# Crystals with the bcc structure: lattice parameter a and density

Here are 10 crystals with the bcc structure, each with its lattice parameter a and density. The numbers come from calculations with MEAM, run in LAMMPS.

```
crystal  a (Å)  density (g/cm³)
Ca       4.413              1.5
Mg       3.574              1.8
Ti       3.266              4.6
Zr       3.580              6.6
Cr       2.881              7.2
Nb       3.302              8.6
Ni       2.795              8.9
Cu       2.851              9.1
Mo       3.147             10.2
Ag       3.208             10.9
```

Of all the crystals here, Ca has the largest lattice parameter a, at 4.413 Å. Ni has the smallest, at 2.795 Å. As a rule, the lattice parameter a is smaller where the density is higher. Ag and Ni go against this tendency. Ag has the higher density, 10.9 g/cm³ against 8.9 g/cm³. Yet its lattice parameter a is larger, 3.208 Å against 2.795 Å.